## Computed lattice parameter a and refractive index at 193 nm for crystals of space group Fm-3m

The table below lists the lattice parameter a and refractive index at 193 nm of 9 crystals of space group Fm-3m, all calculated with r2SCAN in VASP.

```
crystal,a (Å),refractive index at 193 nm
Sr2TaAlO6,7.7936,1.562
TiSnF6,8.5245,1.165
TiSnBr6,10.8589,1.263
TaInSn2O6,8.1874,1.577
TiTaSn2O6,7.9767,1.825
Ba2TiTaO6,8.1080,2.099
TiSnCl6,10.2712,1.108
Ba2NbSnO6,8.4242,1.578
TiSnH6,7.4679,1.931
```

The table showed a tendency for the lattice parameter a to be smaller in crystals whose refractive index at 193 nm was higher. Against this tendency, the lattice parameter a of Ba2TiTaO6 (8.1080 Å) was larger than that of Sr2TaAlO6 (7.7936 Å), even though Ba2TiTaO6 had the higher refractive index at 193 nm (2.099 against 1.562). The refractive index at 193 nm did not follow a single direction down the group: TiSnF6 1.165, TiSnCl6 1.108, TiSnBr6 1.263. Of the crystals in the table, Ba2TiTaO6 had the highest refractive index at 193 nm (2.099) and TiSnCl6 the lowest refractive index at 193 nm (1.108).

These calculations did not show whether all of these crystals can be made. Some of them exist only on paper.